Films that contain scandium: mean nearest-neighbour distance and electron affinity

In this exercise we look at 11 films that contain scandium. Their mean nearest-neighbour distance and electron affinity were calculated with PBEsol, using VASP 6.6.1, and are listed in the table.

| crystal | crystal structure | film | mean nearest-neighbour distance (Å) | electron affinity (eV) |
|---|---|---|---|---|
| ScTlSe2(11-20) | R-3m | 7.8 Å | 2.7132 | 3.53 |
| ScAlP2(11-20) | P3m1 | 4.0 Å | 2.3491 | 3.62 |
| Sc4InN5(110) | I4/mmm | 6.8 Å | 2.1936 | 2.93 |
| YSc2AlInN5(010) | Imm2 | 9.2 Å | 2.1765 | 3.04 |
| Y2ScInN4(11-20) | R-3m | 5.0 Å | 2.1685 | 3.07 |
| Sc2BiSeBrO3(101) | – | 7 Å, Se at the surface | 2.1345 | 3.69 |
| Y2ScAlN4(11-20) | R3m | 8.1 Å | 2.1240 | 2.56 |
| LaScO3(001) | Pnma | 5.6 Å | 2.0874 | 2.15 |
| Sc2AlN3(010) | C2/c | 9.3 Å | 2.0320 | 3.31 |
| Sc2GaInO6(10-10) | P-3m1 | 8.7 Å | 2.0270 | 3.89 |
| ScAlO3(001) | Pnma | 4.9 Å | 1.8813 | 2.82 |

The mean nearest-neighbour distance and the electron affinity show no clear relation in this table. For the electron affinity, the extremes are Sc2GaInO6(10-10) at 3.89 eV and LaScO3(001) at 2.15 eV.